The calculated effective electron mass and band gap of a set of crystals of space group P3m1

Using MS2 in GPAW, we calculated the effective electron mass and band gap of 10 crystals of space group P3m1, and the results are collected in the table below. Before any of these values were calculated, the structures were relaxed using PBE. Unlike the other columns, the mean atomic mass was not calculated but simply read off the chemical formula.

```
crystal      electron mass (mₑ)  band gap (eV)  mean atomic mass (u)
Al3SbAsP                   0.35          0.908                 51.43
Al3As2P                    0.33          1.760                 43.63
Mg3Zn2CdS6                 0.22          2.299                 42.37
MgZnCdS3                   0.21          2.051                 49.71
Zn2SeS                     0.15          1.731                 60.45
Mg3Zn2CdSe6                0.15          1.605                 65.83
Mg5HgTe4Se2                0.14          0.969                 82.54
MgZnCdSe3                  0.14          1.410                 73.17
Mg3Zn2CdTe6                0.13          1.351                 90.14
MgZnCdTe3                  0.12          1.250                 97.48
```

Of all the crystals here, Al3SbAsP has the largest effective electron mass, at 0.35 mₑ, and MgZnCdTe3 the smallest effective electron mass, at 0.12 mₑ. As a loose trend, the effective electron mass is smaller in those crystals whose mean atomic mass is higher. The trend is not without exceptions. The mean atomic mass of Al3SbAsP is higher than that of Mg3Zn2CdS6, 51.43 u compared with 42.37 u, but the effective electron mass of Al3SbAsP is larger: 0.35 mₑ against 0.22 mₑ. The 7 crystals that contain magnesium have a mean effective electron mass of 0.16 mₑ, against 0.28 mₑ for the rest.